What follows is a set of 6 sheets that contain selenium, with the ionisation energy, electron affinity and minimum direct gap of each worked out by calculation with RPBE in GPAW 26.7.0. The structures used here come from an earlier relaxation with PBE+D3(BJ), a different method from the one used for the values.

```
crystal          form  ionisation energy (eV)  electron affinity (eV)  minimum direct gap (eV)
SnSe2        4 layers                     5.8                   5.141                      0.9
HfSeS        2 layers                     5.6                   4.925                      1.6
Bi2Se3   single layer                     5.8                   4.841                      1.3
MoTeSe       4 layers                     4.7                   4.333                      1.3
WSeS         4 layers                     5.1                   4.230                      1.7
WSe2         2 layers                     4.8                   3.539                      1.6
```

On the whole, crystals with a larger electron affinity also have a higher ionisation energy, though the rule is not strict. The comparison of HfSeS with Bi2Se3 goes against the trend. With 4.925 eV to 4.841 eV, HfSeS has the larger electron affinity, but with 5.6 eV to 5.8 eV, its ionisation energy is the lower of the two.